Listed are 11 films with (100) faces with their density of states near the Fermi level and surface energy, as calculated with PBE in VASP 6.6.1.

<table>
<tr><th>crystal</th><th>crystal structure</th><th>film</th><th>DOS within 0.2 eV of the Fermi level (states/eV per atom)</th><th>surface energy (J/m²)</th></tr>
<tr><td>VPt4Mo(100)</td><td>C2/m</td><td>12.6 Å</td><td>1.06</td><td>2.276</td></tr>
<tr><td>V2Ga5(100)</td><td>P4/mbm</td><td>9.0 Å</td><td>0.86</td><td>1.485</td></tr>
<tr><td>RuCS(100)</td><td>Pmn2_1</td><td>4.3 Å</td><td>0.48</td><td>0.914</td></tr>
<tr><td>WMoSi2Ge2(100)</td><td>C2/m</td><td>12.1 Å</td><td>0.61</td><td>1.831</td></tr>
<tr><td>PdBi2(100)</td><td>I4/mmm</td><td>8.4 Å</td><td>0.52</td><td>0.516</td></tr>
<tr><td>Zr2HfN3(100)</td><td>C2/m</td><td>20.6 Å</td><td>0.35</td><td>1.406</td></tr>
<tr><td>AlNi2Sb(100)</td><td>Pmn2_1</td><td>5.8 Å</td><td>0.59</td><td>1.187</td></tr>
<tr><td>Ca3Al2GaSb(100)</td><td>Imm2</td><td>8.6 Å</td><td>0.41</td><td>0.706</td></tr>
<tr><td>NbCr3C4(100)</td><td>C2/m</td><td>14.4 Å</td><td>0.69</td><td>2.356</td></tr>
<tr><td>CuAg2Sn(100)</td><td>Pmmn</td><td>7.1 Å</td><td>0.33</td><td>0.655</td></tr>
<tr><td>CoPd(100)</td><td>C2/m</td><td>13.1 Å</td><td>1.27</td><td>1.527</td></tr>
</table>

Of the crystals listed, NbCr3C4(100) has the highest surface energy (2.356 J/m²) and PdBi2(100) the lowest surface energy (0.516 J/m²). Density of states near the Fermi level and surface energy tend to rise together, a higher density of states near the Fermi level mostly going with a higher surface energy.

PdBi2(100) departs from this: its density of states near the Fermi level is higher than that of Zr2HfN3(100) (0.52 states/eV per atom against 0.35 states/eV per atom), yet its surface energy is lower (0.516 J/m² against 1.406 J/m²). CoPd(100) and NbCr3C4(100) also depart from the tendency: CoPd(100) has the higher density of states near the Fermi level (1.27 states/eV per atom against 0.69 states/eV per atom), yet its surface energy is lower (1.527 J/m² against 2.356 J/m²).